## Computed distance to the site's neighbours, maximum gap near the Fermi level and change in volume per atom across point defects in crystals that contain zinc

Calculated distance to the site's neighbours, maximum gap near the Fermi level and change in volume per atom for 10 point defects in crystals that contain zinc (PBEsol, GPAW).

```
crystal	crystal structure	defect	mean distance to neighbours (Å)	max. gap near the Fermi level (eV)	change in volume (%)
Mg3ZnSe4	Cmmm	Sb-doped, cell of 32 atoms	2.7925	0.3	2.4
ZnCdTe2	R3m	In-doped, cell of 28 atoms	2.9076	0.5	2.7
ZnO	zinc blende	12.5% Cl	2.3478	0.5	8.6
ZnCd2SeS2	Imm2	Br-doped, cell of 30 atoms	2.7772	1.0	2.2
ZnTe	wurtzite	Br-doped, cell of 36 atoms	2.7189	1.1	0.6
Zn2SeS	I-42m	12.5% P	2.3052	1.4	0.1
Zn3SeS2	P3m1	P-doped, cell of 24 atoms	2.2952	1.5	0.0
ZnS	P6_3mc	Hg-doped, cell of 48 atoms	2.4950	1.9	1.2
ZnGeO3	R-3	Cd-doped, cell of 40 atoms	2.1293	2.2	1.9
ZnAl2O4	spinel	12.5% Si	1.8332	3.6	1.4
```

- The largest maximum gap near the Fermi level in the table is that of ZnAl2O4 with 12.5% Si (3.6 eV), the smallest that of Sb-doped Mg3ZnSe4 (0.3 eV).
- On the whole, crystals with a larger distance to the site's neighbours have a smaller maximum gap near the Fermi level, though not without exception.
- Against the trend, Br-doped ZnTe has a maximum gap near the Fermi level of 1.1 eV, larger than the 0.5 eV of ZnO with 12.5% Cl, even though its distance to the site's neighbours of 2.7189 Å is larger than the 2.3478 Å of ZnO with 12.5% Cl.
- Hg-doped ZnS and Zn2SeS with 12.5% P also go against the trend. Hg-doped ZnS has the larger distance to the site's neighbours (2.4950 Å against 2.3052 Å), yet its maximum gap near the Fermi level is larger (1.9 eV against 1.4 eV).
- Split by whether they contain oxygen: 3 crystals do, with a mean maximum gap near the Fermi level of 2.1 eV, and the rest average 1.1 eV.